Calculated density and minimum optical phonon frequency of crystals of four elements

Below are 6 crystals of four elements with their density and minimum optical phonon frequency, as calculated in UPET with PET-MAD-S 1.6.

| crystal | structure | density (g/cm³) | min. optical phonon at Γ (cm⁻¹) |
|---|---|---|---|
| Na2ScAuF6 | Fm-3m | 3.9 | -145.2 |
| Y2GaBP4 | Pm | 3.9 | 79.0 |
| CuAgB2H8 | P3m1 | 3.0 | -749.3 |
| Ag2AuAsCl6 | Fm-3m | 4.6 | -115.7 |
| WMoSi3Ge | Pm | 8.8 | 133.2 |
| AlGa2P2N | Cm | 4.0 | 119.9 |

Of all crystals in the table, WMoSi3Ge has the highest minimum optical phonon frequency (133.2 cm⁻¹) and CuAgB2H8 the lowest minimum optical phonon frequency (-749.3 cm⁻¹). There is a rough trend that the density is higher where the minimum optical phonon frequency is higher. Y2GaBP4 and Ag2AuAsCl6 go the other way. Although the minimum optical phonon frequency of Y2GaBP4 (79.0 cm⁻¹) is higher than that of Ag2AuAsCl6 (-115.7 cm⁻¹), the density of Y2GaBP4 (3.9 g/cm³) is lower than that of Ag2AuAsCl6 (4.6 g/cm³). Where a phonon frequency in the table is negative, read it as imaginary. It tells us the structure isn't stable in this form. Calculations like these don't tell us whether all of these crystals can actually be made, and some of them exist only on paper.